# Crystals that contain oxygen and their effective hole mass, density, mean nearest-neighbour distance and formation energy

We consider here 10 crystals that contain oxygen, whose effective hole mass, density, mean nearest-neighbour distance and formation energy were computed with PBEsol+D3 in SIESTA and are listed in the table that follows.

<table>
<tr><th>crystal</th><th>structure</th><th>hole mass (mₑ)</th><th>density (g/cm³)</th><th>mean nearest-neighbour distance (Å)</th><th>formation energy (eV/atom)</th></tr>
<tr><td>CO2</td><td>C2/c</td><td>1.96</td><td>3.23</td><td>1.38</td><td>-1.027</td></tr>
<tr><td>Ca6Si2SO</td><td>C2/m</td><td>0.19</td><td>2.46</td><td>2.50</td><td>-1.384</td></tr>
<tr><td>CdSnO3</td><td>R3c</td><td>2.35</td><td>7.37</td><td>2.10</td><td>-1.545</td></tr>
<tr><td>ZnCdSn2O6</td><td>R3</td><td>2.25</td><td>7.07</td><td>2.07</td><td>-1.597</td></tr>
<tr><td>MgSn3O4</td><td>I4mm</td><td>0.74</td><td>5.54</td><td>2.10</td><td>-1.620</td></tr>
<tr><td>ZnSnO3</td><td>R32</td><td>1.61</td><td>6.76</td><td>2.04</td><td>-1.763</td></tr>
<tr><td>MgZn2CdO4</td><td>Ima2</td><td>0.59</td><td>5.19</td><td>1.97</td><td>-1.764</td></tr>
<tr><td>Sr2Sb2S3O2</td><td>C2/m</td><td>0.42</td><td>4.84</td><td>2.34</td><td>-1.808</td></tr>
<tr><td>Mg2Zn3CdO6</td><td>P3m1</td><td>1.10</td><td>6.29</td><td>2.13</td><td>-1.946</td></tr>
<tr><td>BaSrO4</td><td>I422</td><td>1.20</td><td>5.45</td><td>1.90</td><td>-2.029</td></tr>
</table>

Taken as a whole, the table shows the effective hole mass increasing with the density, albeit not in every case. The tendency does not hold for MgSn3O4 and CO2. Although the density of MgSn3O4 is higher (5.54 g/cm³ as against 3.23 g/cm³), its effective hole mass of 0.74 mₑ is smaller than the 1.96 mₑ of CO2. Of the crystals in the table, CdSnO3 has the highest density, at 7.37 g/cm³, and Ca6Si2SO the lowest, at 2.46 g/cm³.